Below are the maximum shift of a host atom, defect formation energy and outward shift of the neighbours for 10 point defects in crystals that contain antimony, calculated with MACE-MPA-0 as implemented in MACE 0.3.16.

| crystal | crystal structure | defect | max. shift of a host atom (Å) | defect formation energy (eV) | mean outward shift of neighbours (Å) |
|---|---|---|---|---|---|
| Cu3SbTe4 | I-42m | Cu-on-Sb antisite, cell of 40 atoms | 0.3 | 0.434 | −0.261 |
| BaZnSnSb2 | Cmc2_1 | Ba vacancy, cell of 29 atoms | 0.2 | 2.690 | −0.039 |
| Al4GaSb5 | Cm | Al vacancy (site 1 of 4), cell of 29 atoms | 0.3 | 1.569 | −0.237 |
| Al2SbP | P-4m2 | P vacancy, cell of 31 atoms | 0.5 | 3.147 | −0.393 |
| PdPtBiSb | P3m1 | Pt-on-Bi antisite, cell of 36 atoms | 0.3 | 1.301 | −0.121 |
| GaInSbAs | P3m1 | In vacancy, cell of 35 atoms | 0.3 | 1.673 | −0.278 |
| Ga6SbAs3P2 | P3m1 | As-on-P antisite (site 1 of 2), cell of 36 atoms | 0.1 | 0.034 | 0.074 |
| Ga4SbAs3 | R3m | As vacancy (site 1 of 3), cell of 31 atoms | 1.8 | 1.922 | −0.558 |
| Sr2Ca2Sb2O | Imm2 | O vacancy, cell of 34 atoms | 0.1 | 6.305 | 0.092 |
| In2Ag4SnSb | Pmm2 | Ag-on-Sn antisite, cell of 32 atoms | 0.7 | −0.042 | −0.155 |

As a rough rule in this table, the maximum shift of a host atom is smaller for crystals whose outward shift of the neighbours is larger, although not every pair follows it. One pair that goes against the trend is the Ag-on-Sn antisite in In2Ag4SnSb and the In vacancy in GaInSbAs. The outward shift of the neighbours is −0.155 Å for the Ag-on-Sn antisite in In2Ag4SnSb and −0.278 Å for the In vacancy in GaInSbAs, while the maximum shift of a host atom is 0.7 Å and 0.3 Å, so the maximum shift of a host atom of the Ag-on-Sn antisite in In2Ag4SnSb is larger despite its larger outward shift of the neighbours. Of all the entries, the O vacancy in Sr2Ca2Sb2O shows the largest outward shift of the neighbours (0.092 Å) and the As vacancy in Ga4SbAs3 the smallest (−0.558 Å). These are neutral defects, and the energies assume that atoms are exchanged with the pure elements.